I ran PBE calculations in VASP for 12 crystals of space group Pmmm, and the table below gives the density of states near the Fermi level, Fermi velocity and volume per atom that came out of them. Unlike the other columns, the mean atomic mass was not calculated but simply taken from the formula.

| crystal | DOS within 0.2 eV of the Fermi level (states/eV per atom) | mean atomic mass (u) | mean Fermi velocity (×10⁵ m/s) | volume per atom (Å³) |
|---|---|---|---|---|
| CoNiPtRu | 1.5 | 103.4 | 2.618 | 13.0 |
| TiTaGe2 | 0.7 | 93.5 | 3.844 | 16.5 |
| TiAlCoMo | 1.1 | 57.4 | 2.952 | 14.0 |
| GdZn3 | 0.8 | 88.3 | 4.244 | 20.1 |
| Ta2AgAu | 0.8 | 166.7 | 4.812 | 17.6 |
| AlInBi2 | 0.4 | 139.9 | 9.698 | 28.5 |
| HfTaSi2 | 0.5 | 103.9 | 5.912 | 16.7 |
| CdSb | 0.5 | 117.1 | 11.755 | 27.4 |
| MnCoPdPt | 1.1 | 103.8 | 2.906 | 13.9 |
| MnFePd2 | 0.8 | 80.9 | 3.475 | 14.5 |
| NiPdW2 | 1.0 | 133.2 | 3.346 | 14.5 |
| AlCuRuW | 0.5 | 93.9 | 4.931 | 14.2 |

The Fermi velocity follows the volume per atom fairly well, in the sense that crystals whose volume per atom is larger mostly have a higher Fermi velocity too. An example that does not follow the pattern is TiTaGe2, whose volume per atom of 16.5 Å³ exceeds the 14.2 Å³ of AlCuRuW, while the Fermi velocity of TiTaGe2 (3.844 ×10⁵ m/s) is lower than that of AlCuRuW (4.931 ×10⁵ m/s).